Surface energy, mean nearest-neighbour distance and ionisation energy of films that contain silicon, a worked exercise

The surface energy, mean nearest-neighbour distance and ionisation energy of 17 films that contain silicon appear in the table that follows. They come from calculations with PBEsol, carried out in VASP 6.6.1.

```
crystal         crystal structure    film  surface energy (J/m²)  mean nearest-neighbour distance (Å)  ionisation energy (eV)
TiSi3C4(11-20)               P3m1   6.3 Å                   2.44                               1.8357                    5.02
SiO2(0001)                 P3_121   5.5 Å                   2.39                               1.5784                    8.25
MgSiN2(110)                 I-42d   6.5 Å                   2.21                               1.7790                    5.27
Si2N2O(110)                Cmc2_1   4.7 Å                   1.91                               1.6381                    6.83
Si3GeC2(100)                 Imm2   6.4 Å                   1.62                               1.9215                    5.15
SiGeN2O(001)                 P2_1   9.6 Å                   1.59                               1.7011                    6.52
MgSiO3(001)                  C2/m  16.5 Å                   1.58                               1.6995                    6.08
SiGeO4(010)                  Cmmm   9.2 Å                   1.24                               1.8009                    7.56
BeSiAs2(110)                I-42d  11.3 Å                   1.00                               2.2583                    5.16
ZnSiP2(110)                 I-42d   7.6 Å                   0.95                               2.2408                    5.51
Si2Ge2SnC(100)               Imm2   3.6 Å                   0.73                               2.1282                    4.80
Mg2Si(111)           antifluorite   3.7 Å                   0.72                               2.6952                    3.58
Si2As2O(010)               Cmc2_1  12.6 Å                   0.66                               1.9311                    5.04
NaSi2(001)                 P4_132   6.4 Å                   0.63                               2.5480                    4.13
Sr2Si(110)                   Pnma   4.3 Å                   0.55                               3.0935                    2.29
SiC(100)                     Ama2   8.6 Å                   0.52                               1.7249                    5.04
SnSiO4(110)                C222_1  10.2 Å                   0.46                               1.6982                    8.38
```

As a general tendency, where the mean nearest-neighbour distance is larger, the ionisation energy is lower. This does not hold for every pair. Although the mean nearest-neighbour distance of ZnSiP2(110) (2.2408 Å) is larger than that of SiC(100) (1.7249 Å), the ionisation energy of ZnSiP2(110) is higher: 5.51 eV against 5.04 eV. Likewise, BeSiAs2(110) has a larger mean nearest-neighbour distance than TiSi3C4(11-20) (2.2583 Å and 1.8357 Å respectively), while its ionisation energy is higher (5.16 eV and 5.02 eV). Taking the 7 crystals that contain oxygen on their own, we find a mean ionisation energy of 6.95 eV. For the remainder the mean is 4.59 eV. No crystal in the table exceeds the ionisation energy of SnSiO4(110), which is 8.38 eV, and none falls below that of Sr2Si(110), which is 2.29 eV.